Calculated values of density, minimum direct gap and lattice parameter a across crystals of space group Pm-3m

For 8 crystals of space group Pm-3m, we report the density, minimum direct gap and lattice parameter a as obtained from calculations with SCAN, run in GPAW. No calculation is needed for the mean atomic mass, which is obtained from the composition given by the formula.

| crystal | density (g/cm³) | minimum direct gap (eV) | mean atomic mass (u) | a (Å) |
|---|---|---|---|---|
| GaAl3N4 | 4.99 | 2.5 | 25.84 | 4.0968 |
| Ca3ZnO4 | 4.03 | 1.7 | 31.20 | 4.6836 |
| K3SF | 2.25 | 3.1 | 33.67 | 4.9894 |
| K3SeF | 2.75 | 3.0 | 43.05 | 5.0680 |
| Li3AuO | 6.35 | 1.6 | 46.76 | 3.9394 |
| K3TeF | 3.06 | 3.1 | 52.78 | 5.2310 |
| Na3AuO | 5.03 | 1.3 | 56.39 | 4.5313 |
| Rb3AuO | 4.70 | 0.3 | 93.87 | 5.4957 |

In the series K3SF 3.1 eV, K3SeF 3.0 eV, K3TeF 3.1 eV, where only one element changes as it moves down its group, the minimum direct gap does not change in one direction throughout. In general, the density runs against the minimum direct gap: where the minimum direct gap is larger, the density is usually lower. Set against Rb3AuO, Li3AuO breaks the pattern: with 1.6 eV its minimum direct gap is larger than the 0.3 eV of Rb3AuO, but with 6.35 g/cm³ its density is higher than the 4.70 g/cm³ of Rb3AuO. For the 4 crystals that contain oxygen, the mean minimum direct gap comes to 1.2 eV, against 2.9 eV for the other entries.